# Computed substitution energy and gap between filled and empty levels for silicon-doped crystals that contain germanium

The table lists the substitution energy and gap between filled and empty levels of 9 silicon-doped crystals that contain germanium, calculated with PBEsol in VASP 6.6.1.

```
crystal     crystal structure                             defect  substitution energy (eV)  gap between filled and empty levels (eV)
GeO2                 P4_12_12         Si-doped, cell of 24 atoms                     −3.45                                     3.568
GeSeS              I2_12_12_1         Si-doped, cell of 36 atoms                     −0.78                                     1.599
GeP                         –  Si-doped, sheet, cell of 36 atoms                     −0.31                                     1.595
Ge3SnSe8                  P-4         Si-doped, cell of 24 atoms                     −0.59                                     1.365
MgTiAu2Ge2                R3m         Si-doped, cell of 24 atoms                      0.01                                     0.160
Ge                   P6_3/mmc         Si-doped, cell of 36 atoms                      0.06                                     0.000
GeBiSbTe4                   –  Si-doped, sheet, cell of 28 atoms                      0.66                                     0.000
ZnCu2GeTe4              I-42m         Si-doped, cell of 32 atoms                      0.04                                     0.000
MgGa2GeN4                 I-4         Si-doped, cell of 40 atoms                     −0.28                                     0.000
```

A larger gap between filled and empty levels is, for the most part, accompanied by a lower substitution energy. Si-doped GeP and Si-doped Ge3SnSe8 run against this tendency. The gap between filled and empty levels of Si-doped GeP is larger (1.595 eV against 1.365 eV), yet its substitution energy is higher (−0.31 eV against −0.59 eV).

The defect energies refer to neutral defects and to atoms exchanged with the pure elements.